Using SIESTA with LDA+U, we computed the effective electron mass and effective hole mass for a set of 8 crystals of four elements, listed in the table that follows. The geometries used here come from an earlier relaxation with r2SCAN.

| crystal | structure | electron mass (mₑ) | hole mass (mₑ) |
|---|---|---|---|
| Ba2TiPbO6 | P4/mmm | 0.3 | 1.20 |
| Si2GeSnO8 | P-1 | 0.3 | 1.35 |
| ZrTiPb2O6 | Amm2 | 0.3 | 0.54 |
| HfSi2GeO8 | P-1 | 0.5 | 1.52 |
| ZrSi2GeO8 | P-1 | 0.6 | 1.61 |
| Sr3HfTiO7 | I4mm | 0.7 | 1.37 |
| NbVMoO8 | Cm | 1.0 | 2.11 |
| TiSi2GeO8 | P-1 | 1.6 | 1.43 |

- Moving down a group changes the effective electron mass in a steady downward way here: TiSi2GeO8 1.6 mₑ, ZrSi2GeO8 0.6 mₑ, HfSi2GeO8 0.5 mₑ.
- Sorting the table by effective electron mass shows that the effective hole mass mostly increases along with it, in the sense that a larger effective electron mass tends to go with a larger effective hole mass.
- Compare Sr3HfTiO7 with HfSi2GeO8: the effective electron mass is larger for Sr3HfTiO7 (0.7 mₑ against 0.5 mₑ), while the effective hole mass is smaller (1.37 mₑ against 1.52 mₑ).
- TiSi2GeO8 does not follow the tendency either. Its effective electron mass of 1.6 mₑ is larger than the 0.6 mₑ of ZrSi2GeO8, while its effective hole mass of 1.43 mₑ is smaller than that of ZrSi2GeO8, which is 1.61 mₑ.